We calculated the minimum direct gap, effective electron mass and effective hole mass of 17 crystals of space group P3m1 that contain sulfur. The method was GLLB-SC, and the program was GPAW 26.7.0. The results are in the table. A prior relaxation with PBEsol supplied the crystal structures. The mean atomic mass in the table followed directly from each formula.

| crystal | minimum direct gap (eV) | electron mass (mₑ) | mean atomic mass (u) | hole mass (mₑ) |
|---|---|---|---|---|
| HgPbSeS | 1.4 | 0.2 | 129.7 | 0.587 |
| GePb2Te2S | 1.0 | 0.2 | 129.0 | 0.339 |
| Zn2Pb2Te2SeS | 2.1 | 0.4 | 113.9 | 0.532 |
| ZnHgPbS3 | 1.9 | 0.2 | 94.9 | 0.539 |
| Zn3Te2S | 1.0 | 0.2 | 80.6 | 0.241 |
| Cd6SeS5 | 1.9 | 0.2 | 76.1 | 0.476 |
| MgBeHg2S4 | 1.1 | 0.2 | 70.3 | 0.501 |
| MgZnHgS3 | 2.1 | 0.2 | 64.4 | 0.458 |
| Zn3Cd3SeS5 | 2.4 | 0.2 | 64.4 | 0.438 |
| Zn6CdHgS8 | 1.9 | 0.2 | 60.1 | 0.601 |
| Zn2CdS3 | 2.9 | 0.2 | 56.6 | 0.487 |
| MgZn3Se2S2 | 3.1 | 0.2 | 55.3 | 0.400 |
| Zn4SeS3 | 2.9 | 0.2 | 54.6 | 0.427 |
| Zn6SeS5 | 2.9 | 0.2 | 52.6 | 0.463 |
| Ca2Zn2SeS3 | 2.8 | 0.2 | 48.3 | 0.477 |
| CaZn3S4 | 3.6 | 0.2 | 45.6 | 0.721 |
| MgZn5S6 | 3.9 | 0.2 | 45.3 | 0.563 |

We saw a tendency in the table. Where the minimum direct gap was larger, the mean atomic mass was mostly lower. The tendency failed for Zn2Pb2Te2SeS and MgBeHg2S4. Zn2Pb2Te2SeS had a larger minimum direct gap (2.1 eV against 1.1 eV). But its mean atomic mass of 113.9 u was higher than the 70.3 u of MgBeHg2S4. Among the crystals that contain zinc, 13 in all, the minimum direct gap averaged 2.6 eV. The remaining crystals averaged 1.4 eV.